**Calculated values of band gap and lattice parameter a for crystals of space group R-3m that contain silver**

The following table contains the calculated band gap and lattice parameter a for 9 crystals of space group R-3m that contain silver. All values were obtained with r2SCAN+D4 in VASP.

```json
[
  {"crystal": "InAgO2", "band gap (eV)": 0.727, "a (Å)": 3.278},
  {"crystal": "InAgSe2", "band gap (eV)": 0.000, "a (Å)": 3.949},
  {"crystal": "MgAg", "band gap (eV)": 0.000, "a (Å)": 3.029},
  {"crystal": "Ag", "band gap (eV)": 0.000, "a (Å)": 2.873},
  {"crystal": "AgHF2", "band gap (eV)": 1.908, "a (Å)": 3.648},
  {"crystal": "LiAg", "band gap (eV)": 0.000, "a (Å)": 2.875},
  {"crystal": "GaAgO2", "band gap (eV)": 1.101, "a (Å)": 2.978},
  {"crystal": "AgInTe2", "band gap (eV)": 0.000, "a (Å)": 4.235},
  {"crystal": "AgBiO2", "band gap (eV)": 1.149, "a (Å)": 3.637}
]
```

Of the crystals in the table, AgInTe2 had the largest lattice parameter a (4.235 Å) and Ag the smallest lattice parameter a (2.873 Å). A comparison of the band gap with the lattice parameter a revealed no systematic connection for these crystals. The 3 crystals that contain indium had a mean lattice parameter a of 3.821 Å, compared with 3.173 Å for the remainder.